GPAW was used with PBE for all entries. The table holds maximum atomic spin moment and defect formation energy. It covers 7 point defects in crystals that contain silicon.

| crystal | crystal structure | defect | max. spin moment of an atom (μB) | defect formation energy (eV) |
|---|---|---|---|---|
| Si2SnC3 | Cm | Si vacancy (site 1 of 4), cell of 23 atoms | 0.0 | 6.250 |
| BaTiSi3O9 | P-6c2 | Ba interstitial, cell of 29 atoms | 0.9 | 0.811 |
| SiC | P6_3mc | C vacancy (site 1 of 2), −1.5% biaxial strain in the (0001) plane, cell of 31 atoms | 0.0 | 3.558 |
| Ru4Si3Ge | R3 | Ru-on-Ge antisite, cell of 32 atoms | 0.0 | 2.037 |
| YTaSi2O8 | I-4m2 | H interstitial, cell of 37 atoms | 0.3 | 1.655 |
| FeCo2Si | Heusler | Co vacancy, cell of 31 atoms | 2.8 | 0.606 |
| Si3Ge3N8 | R-3m | Ge vacancy (6-fold site), cell of 27 atoms | 0.2 | 6.948 |

The maximum atomic spin moment and the defect formation energy tend to move in opposite directions. A larger maximum atomic spin moment usually comes with a lower defect formation energy. An exception is the Ge vacancy in Si3Ge3N8 compared with the C vacancy in SiC. Its maximum atomic spin moment is larger: 0.2 μB versus 0.0 μB. Its defect formation energy is higher: 6.948 eV versus 3.558 eV.